## Crystals of space group Pm-3m that contain fluorine compared by longitudinal speed of sound, Debye temperature and lattice parameter a

The following table gives longitudinal speed of sound, Debye temperature and lattice parameter a for each of 7 crystals of space group Pm-3m that contain fluorine, as calculated at the PET-OMAD-S level in UPET 0.3.1.

```
crystal  longitudinal speed of sound (km/s)  elastic Debye temperature (K)  a (Å)
Rb4Br3F                                 2.8                            156  6.662
Cs4ClF3                                 2.9                            160  6.294
Cs3KF4                                  3.1                            188  5.833
Cs3LiF4                                 3.2                            201  5.755
Rb4ClF3                                 3.4                            211  5.957
Ba3PbF8                                 3.8                            229  6.098
Na4IF3                                  4.2                            291  5.425
```

When the rows are arranged by longitudinal speed of sound, the Debye temperature column is arranged in the same order as well, without a single exception. Crystals that contain caesium, of which there are 3, show a mean longitudinal speed of sound of 3.1 km/s, while the other crystals average 3.5 km/s. The longitudinal speed of sound ranges from 2.8 km/s for Rb4Br3F to 4.2 km/s for Na4IF3.